### Minimum optical phonon frequency, Young's modulus and Poisson's ratio for a set of crystals that contain indium

Calculations with UPET at the PET-OMat-S level furnish the minimum optical phonon frequency, Young's modulus and Poisson's ratio of the 16 crystals that contain indium collected in the following table.

| crystal | structure | min. optical phonon at Γ (cm⁻¹) | Young's modulus (GPa) | Poisson's ratio |
|---|---|---|---|---|
| AlIn3BiAs3 | Amm2 | 18 | 55.71 | 0.29 |
| In6Sb3As2P | P3m1 | 23 | 51.60 | 0.30 |
| InTlSbN | P3m1 | 24 | 16.20 | 0.43 |
| In4Au3Sn2 | P3m1 | 27 | 41.87 | 0.34 |
| In2MoO6 | P-31m | 38 | 219.66 | 0.29 |
| AlInSbAs | Pmm2 | 59 | 66.72 | 0.27 |
| In2CoNi2 | P3m1 | 60 | 71.18 | 0.39 |
| InPd2Sb | Pmn2_1 | 61 | 66.45 | 0.38 |
| VInGeC | R3m | 62 | 25.87 | 0.44 |
| Zr2InCdNi | Cmmm | 66 | 115.48 | 0.30 |
| InB2Sb2As | Imm2 | 69 | 117.33 | 0.24 |
| InCo2Cu | P3m1 | 71 | 85.81 | 0.38 |
| InCu6Sn | Fm-3m | 71 | 85.77 | 0.36 |
| In2Ni3PBr | R3m | 79 | 85.13 | 0.29 |
| TiIn3O6 | R3 | 102 | 142.91 | 0.32 |
| YSc2In2N5 | C2/m | 111 | 241.40 | 0.26 |

The Young's modulus and the minimum optical phonon frequency broadly rise together: where the one is higher, the other is usually higher as well. Compare In2MoO6 with In2Ni3PBr. With 219.66 GPa against 85.13 GPa, In2MoO6 has a higher Young's modulus, yet its minimum optical phonon frequency of 38 cm⁻¹ is lower than the 79 cm⁻¹ of In2Ni3PBr. The extremes of minimum optical phonon frequency are found in YSc2In2N5 (111 cm⁻¹) and AlIn3BiAs3 (18 cm⁻¹).